Using PBE+D3(BJ) in GPAW 26.7.0, we computed the volume per atom and density of 10 crystals of three elements. The table summarizes what came out.

```
crystal,volume per atom (Å³),density (g/cm³)
NaBiO2 (P4mm),15.184,7.2
W2MoS6 (Cm),17.295,7.0
Ga3AsP2 (P3m1),21.462,4.5
VInSe4 (Pmn2_1),21.973,6.1
Zr2Se3S (P-3m1),23.413,5.3
Sn3Se2S4 (C2/m),23.593,5.0
NbSi2Bi (P6_3mc),25.623,5.8
SiSn3Te8 (P-3m1),28.744,6.8
Bi3TeSe2 (P-3m1),30.417,8.3
SnPbCl6 (P312),31.238,3.6
```

Comparing the density column with the volume per atom column, we find no clear pattern between the two. Density follows directly from two numbers, the mean atomic mass and the volume per atom, as their ratio. Using u and Å³, the ratio times 1.6605 is the density in g/cm³. Averaged over the 3 crystals that contain bismuth, the density is 7.1 g/cm³, compared with 5.5 g/cm³ for the remaining crystals.